Below are 10 crystals of space group R3c. The columns give their band gaps. These values come from r2SCAN calculations in VASP 6.6.1. A separate relaxation with PBEsol gave the crystal structures. The column for mean atomic mass needs no calculation. It follows directly from the formula.

| crystal | band gap (eV) | mean atomic mass (u) |
|---|---|---|
| ZrZnO3 | 4.41 | 41 |
| HfZnO3 | 4.26 | 58 |
| ScInO3 | 3.48 | 42 |
| TiZnO3 | 3.26 | 32 |
| HfCdO3 | 3.08 | 68 |
| TaAgO3 | 2.14 | 67 |
| CoBiO3 | 0.54 | 63 |
| RuBiO3 | 0.00 | 72 |
| TiAlO3 | 0.00 | 25 |
| MnFeO3 | 0.00 | 32 |

The band gap does not follow the mean atomic mass in any clear way here. Split the table by whether the crystals contain zinc. The 3 that do have a mean band gap of 3.98 eV. The rest have 1.32 eV.